## Computed longitudinal speed of sound, elastic constant C33, elastic constant C44 and elastic constant C11 of crystals of space group P3m1

For 10 crystals of space group P3m1, the table gives the longitudinal speed of sound, elastic constant C33, elastic constant C44 and elastic constant C11. These values come from calculations with PET-MAD-S 1.6, carried out in UPET. These results say nothing about whether every crystal here can be made, and some of them exist only on paper.

```
crystal	longitudinal speed of sound (km/s)	C33 (GPa)	C44 (GPa)	C11 (GPa)
Cd2AsCl	3.092	31	7	67.26
InAuSb2	2.868	67	6	57.54
Mg6Se5S	4.839	73	16	74.79
Cd2HgSe3	3.257	75	12	71.62
Cd3HgTe2S2	3.217	77	8	64.02
MgZnSe2	4.409	97	18	83.25
SiGeSn2	4.318	114	24	96.67
CuAuSnBi	3.248	130	26	115.81
Al2In4PN5	6.036	271	52	192.67
Ta3MoC2	5.353	450	80	413.72
```

There is a tendency here: where the longitudinal speed of sound is higher, the elastic constant C44 is mostly higher as well. The tendency does not always hold. For Mg6Se5S the longitudinal speed of sound is 4.839 km/s, for CuAuSnBi it is 3.248 km/s. The elastic constant C44 of Mg6Se5S is 16 GPa, which is lower than the 26 GPa of CuAuSnBi.